Each row gives electron affinity, band gap and ionisation energy for one of 6 films that contain strontium. The numbers were calculated with LDA, using GPAW 26.7.0. All calculations start from structures relaxed with HSE06.

| crystal | crystal structure | film | electron affinity (eV) | band gap (eV) | ionisation energy (eV) |
|---|---|---|---|---|---|
| Ba2SrS3(100) | Immm | 11.0 Å | 2.428 | 1.6 | 4.01 |
| SrZnAsF(100) | P4/nmm | 8.1 Å | 2.926 | 0.9 | 3.82 |
| Sr2SnO4(110) | Cmce | 13.0 Å | 3.200 | 2.4 | 5.57 |
| SrAgBiSe3(010) | P2_1/m | 4.2 Å | 3.748 | 1.6 | 5.35 |
| SrAlGaSe4(101) | P4/nbm | 12.0 Å | 4.158 | 1.8 | 5.97 |
| SrGeTeO6(11-20) | P312 | 10.2 Å | 5.254 | 1.8 | 7.09 |

The band gap tends to follow the ionisation energy. Higher values of one mostly come with higher values of the other. The tendency does not hold for SrGeTeO6(11-20) compared with Sr2SnO4(110). SrGeTeO6(11-20) has the higher ionisation energy, 7.09 eV against 5.57 eV. Its band gap of 1.8 eV is still smaller than the 2.4 eV of Sr2SnO4(110). The largest band gap in the table belongs to Sr2SnO4(110), at 2.4 eV. The smallest belongs to SrZnAsF(100), at 0.9 eV.